For 9 crystals of space group C2/c, band gaps were computed at the LDA level using the unnamed plane-wave code and are summarized in the table. Mean atomic mass is determined by the formula and was not computed.

| crystal | mean atomic mass (u) | band gap (eV) |
|---|---|---|
| Nb2O5 | 38.0 | 2.6 |
| V2O5 | 26.0 | 1.3 |
| OsO4 | 50.8 | 3.2 |
| SbO2 | 51.3 | 2.4 |
| P3N5 | 20.4 | 3.5 |
| SrC2 | 37.2 | 1.9 |
| CaC2 | 21.4 | 1.6 |
| CaFeSi2O6 | 24.8 | 0.1 |
| BeSe2 | 55.7 | 0.0 |

The largest band gap is found for P3N5, the smallest band gap for BeSe2. Within this table, band gap does not follow mean atomic mass in any evident way. The band gaps reported here, obtained with LDA, are likely smaller than measured values.